## Maximum gap near the Fermi level and substitution energy across selenium-doped crystals that contain nitrogen

Let's start with the table. It has 11 selenium-doped crystals that contain nitrogen, and the maximum gap near the Fermi level and substitution energy for each come from calculations with PBEsol in the unnamed plane-wave code.

```
crystal   crystal structure                      defect  max. gap near the Fermi level (eV)  substitution energy (eV)
AgBC4N4               P-43m  Se-doped, cell of 40 atoms                                2.48                     3.016
Mg3BN3             P6_3/mmc  Se-doped, cell of 56 atoms                                0.81                     1.567
MgCN2                  R-3m  Se-doped, cell of 64 atoms                                2.97                     5.159
AlN             zinc blende  Se-doped, cell of 54 atoms                                2.81                     4.878
Zn2PN3               Cmc2_1  Se-doped, cell of 36 atoms                                1.32                     3.924
Si3N4                  P31c  Se-doped, cell of 28 atoms                                2.37                     7.554
BN                 wurtzite  Se-doped, cell of 48 atoms                                1.58                    13.871
Si3Ge3N8                 Cc  Se-doped, cell of 28 atoms                                1.46                     5.727
CuCSN                   R3m  Se-doped, cell of 32 atoms                                2.04                     0.592
Si2N2O               Cmc2_1  Se-doped, cell of 60 atoms                                4.51                     4.685
GeN2                   Pa-3  Se-doped, cell of 24 atoms                                1.06                     5.709
```

Knowing the maximum gap near the Fermi level of a crystal in this table doesn't really tell you much about its substitution energy. Among these crystals, Se-doped Si2N2O has the largest maximum gap near the Fermi level, 4.51 eV, while Se-doped Mg3BN3 has the smallest, 0.81 eV. These are neutral defects. Their energies are given for exchanging atoms with the pure elements.